For 11 point defects in crystals that contain indium we calculated maximum shift of a host atom and outward shift of the neighbours with GFN1-xTB, using tblite 0.8.0, and collected the results in the table.

| crystal | crystal structure | defect | max. shift of a host atom (Å) | mean outward shift of neighbours (Å) |
|---|---|---|---|---|
| Al3Ga2InAs2P4 | P1 | In-on-Al antisite (site 3 of 3), cell of 36 atoms | 0.23 | 0.2 |
| Al6InP7 | R3m | In-on-Al antisite (site 4 of 6), cell of 42 atoms | 0.22 | 0.2 |
| InP | wurtzite | P-on-In antisite, cell of 36 atoms | 0.51 | −0.3 |
| Al2InP3 | P3m1 | P-on-In antisite, −2.4% biaxial strain in the (0001) plane, cell of 24 atoms | 0.18 | −0.1 |
| In5As3P2 | R3m | As-on-P antisite (site 1 of 2), cell of 30 atoms | 0.05 | 0.0 |
| In4AsP3 | I-42m | P vacancy (site 2 of 2), cell of 31 atoms | 0.47 | −0.5 |
| AlGa3InAs5 | R3m | Al-on-Ga antisite (site 2 of 3), cell of 30 atoms | 0.07 | −0.1 |
| In4SbP3 | P-43m | P-on-Sb antisite, cell of 32 atoms | 0.18 | −0.2 |
| GaInP2 | Pmn2_1 | P-on-In antisite, −2.25% biaxial strain in the (001) plane, cell of 32 atoms | 0.43 | −0.2 |
| In7As2P5 | Imm2 | As-on-In antisite (site 4 of 4), cell of 28 atoms | 0.34 | −0.3 |
| GaIn4AsP4 | R3m | P vacancy (site 2 of 4), cell of 29 atoms | 0.95 | −0.4 |

Averaged over the 4 crystals that contain aluminium, the outward shift of the neighbours is 0.1 Å, against −0.3 Å for the rest. The maximum shift of a host atom and the outward shift of the neighbours tend to move in opposite directions: a larger maximum shift of a host atom usually comes with a smaller outward shift of the neighbours. An exception appears with the In-on-Al antisite in Al3Ga2InAs2P4 (maximum shift of a host atom 0.23 Å, outward shift of the neighbours 0.2 Å) and the Al-on-Ga antisite in AlGa3InAs5 (maximum shift of a host atom 0.07 Å, outward shift of the neighbours −0.1 Å): the crystal with the larger maximum shift of a host atom, the In-on-Al antisite in Al3Ga2InAs2P4, has the larger outward shift of the neighbours.